**Comparing boron interstitials by maximum shift of a host atom, defect formation energy and density of states near the Fermi level**

None of the numbers below were measured. The maximum shift of a host atom, defect formation energy and density of states near the Fermi level of these 11 boron interstitials were calculated with r2SCAN in the unnamed code.

```
crystal     crystal structure                            defect  max. shift of a host atom (Å)  defect formation energy (eV)  DOS within 0.4 eV of the Fermi level (states/eV per atom)
Ti6NO                   P-31c  B interstitial, cell of 65 atoms                           0.03                        -0.746                                                       0.62
Ti6NO2                  P-31m  B interstitial, cell of 28 atoms                           0.10                        -0.451                                                       0.51
Ru                        fcc  B interstitial, cell of 37 atoms                           0.15                        -0.293                                                       0.99
HfTiMo2Si4               C2/m  B interstitial, cell of 33 atoms                           0.27                         0.552                                                       0.35
Co9Ge4B2                I-42m  B interstitial, cell of 31 atoms                           1.10                         0.704                                                       0.43
Zr2InC               P6_3/mmc  B interstitial, cell of 33 atoms                           0.15                         1.681                                                       0.32
Cu2H                     R-3m  B interstitial, cell of 37 atoms                           0.22                         2.062                                                       0.16
ZrAs                 P6_3/mmc  B interstitial, cell of 33 atoms                           0.13                         2.542                                                       0.42
ZrSi2                    Cmcm  B interstitial, cell of 31 atoms                           0.27                         2.607                                                       0.35
AlNi                CsCl type  B interstitial, cell of 33 atoms                           0.39                         3.212                                                       0.39
ZrHfCN                 P4/mmm  B interstitial, cell of 33 atoms                           0.45                         4.748                                                       0.24
```

- A higher defect formation energy mostly comes with a lower density of states near the Fermi level.
- Not every crystal fits. The B interstitial in AlNi has a defect formation energy of 3.212 eV and the B interstitial in Zr2InC one of 1.681 eV, so the defect formation energy of the B interstitial in AlNi is higher. Yet the density of states near the Fermi level of the B interstitial in AlNi is higher: 0.39 states/eV per atom against 0.32 states/eV per atom.
- Of all the crystals here, the B interstitial in Ru has the highest density of states near the Fermi level (0.99 states/eV per atom) and the B interstitial in Cu2H the lowest (0.16 states/eV per atom).

The defects here are neutral, and their energies refer to atoms exchanged with the pure elements.